For 8 crystals of space group P3m1 that contain phosphorus, the linear thermal expansion coefficient at 300 K and electronic permittivity were calculated at the PBEsol level using VASP 6.6.1. The results are collected in the following table.

| crystal | linear thermal expansion at 300 K (×10⁻⁶/K) | electronic relative permittivity |
|---|---|---|
| Al3AsP2 | 3.03 | 8.71 |
| AlGa3P4 | 4.18 | 9.91 |
| AlInP2 | 3.35 | 9.36 |
| Al2GaAs2P | 4.03 | 10.29 |
| Al2GaP3 | 3.35 | 9.07 |
| Al2AsP | 3.06 | 8.96 |
| GaAlP2 | 3.64 | 9.46 |
| AlGa2P3 | 4.04 | 9.84 |

At one end of the linear thermal expansion coefficient at 300 K range stands AlGa3P4 with 4.18 ×10⁻⁶/K. At the other end stands Al3AsP2 with 3.03 ×10⁻⁶/K. The electronic permittivity and the linear thermal expansion coefficient at 300 K tend to rise together: where the electronic permittivity is higher, the linear thermal expansion coefficient at 300 K is usually larger too. The trend does not hold for every pair. Al2GaAs2P has the higher electronic permittivity (10.29 against 9.91), yet its linear thermal expansion coefficient at 300 K is smaller than that of AlGa3P4 (4.03 ×10⁻⁶/K against 4.18 ×10⁻⁶/K).